This table covers 13 crystals of space group R3m. Its columns give the volume per atom and density, computed with PBEsol using VASP 6.6.1. One column is different. The mean atomic mass comes from the formula, not from the calculations. A word of caution. Some of these crystals exist only on paper. Calculations of this kind cannot tell whether they can be made.

| crystal | volume per atom (Å³) | mean atomic mass (u) | density (g/cm³) |
|---|---|---|---|
| BiSbTe3 | 31.270 | 142.71 | 7.58 |
| ZrGe5Sn4 | 28.580 | 92.92 | 5.40 |
| BaHfPt2Bi2 | 26.952 | 187.32 | 11.54 |
| Ga3InSb2P2 | 25.594 | 78.68 | 5.10 |
| Mg2PCl | 24.804 | 28.76 | 1.93 |
| Hg2SnPb2S5 | 23.037 | 109.46 | 7.89 |
| GeSnPbC | 22.093 | 102.64 | 7.71 |
| Al4InP5 | 21.389 | 37.76 | 2.93 |
| Ta3W2Si2C3 | 12.851 | 100.27 | 12.96 |
| LuScO3 | 12.788 | 53.58 | 6.96 |
| TiNi9Mo2 | 11.421 | 64.00 | 9.30 |
| TiVMoC2 | 10.906 | 43.76 | 6.66 |
| Zr2HfTiO8 | 10.346 | 44.73 | 7.18 |

Put the mean atomic mass next to the density. Where the mean atomic mass is higher, the density is mostly higher as well. Not every pair follows this. For BiSbTe3, the mean atomic mass is 142.71 u, above the 100.27 u of Ta3W2Si2C3. But the density of BiSbTe3 is 7.58 g/cm³, which is lower than the 12.96 g/cm³ of Ta3W2Si2C3. BiSbTe3 is the less dense of the two. This is despite its heavier atoms. The whole reason is volume: 31.270 Å³ per atom for BiSbTe3, 12.851 Å³ for Ta3W2Si2C3. Density is mean atomic mass over volume per atom. Ta3W2Si2C3 has the highest density here, 12.96 g/cm³. Mg2PCl has the lowest, 1.93 g/cm³.